Calculated band gap and electron affinity for films with (100) faces

This table covers 6 films with (100) faces and gives band gap and electron affinity for each. The values come from PBE calculations run in Quantum ESPRESSO.

```
crystal        crystal structure             film  band gap (eV)  electron affinity (eV)
Ge3Sn(100)                Pmn2_1  6.3 Å, H-capped          1.696                     3.3
In3SbAs2(100)               Imm2            4.5 Å          1.302                     3.7
MgO(100)                P4_2/mnm           13.9 Å          2.960                     2.5
Nb2O5(100)                  C2/m           19.4 Å          1.481                     4.4
WO3(100)                  P4/ncc           10.7 Å          1.458                     7.1
Cd3Se2S(100)               I-4m2            6.5 Å          1.491                     4.2
```

The band gap ranges from 1.302 eV for In3SbAs2(100) to 2.960 eV for MgO(100). Band gap and electron affinity run in opposite directions, as a rule. A larger band gap mostly comes with a smaller electron affinity. Nb2O5(100) and In3SbAs2(100) go against this. Nb2O5(100) has the larger band gap (1.481 eV against 1.302 eV) but the larger electron affinity (4.4 eV against 3.7 eV). Nb2O5(100) and WO3(100) match in band gap (1.481 eV, 1.458 eV) but not in electron affinity (4.4 eV, 7.1 eV).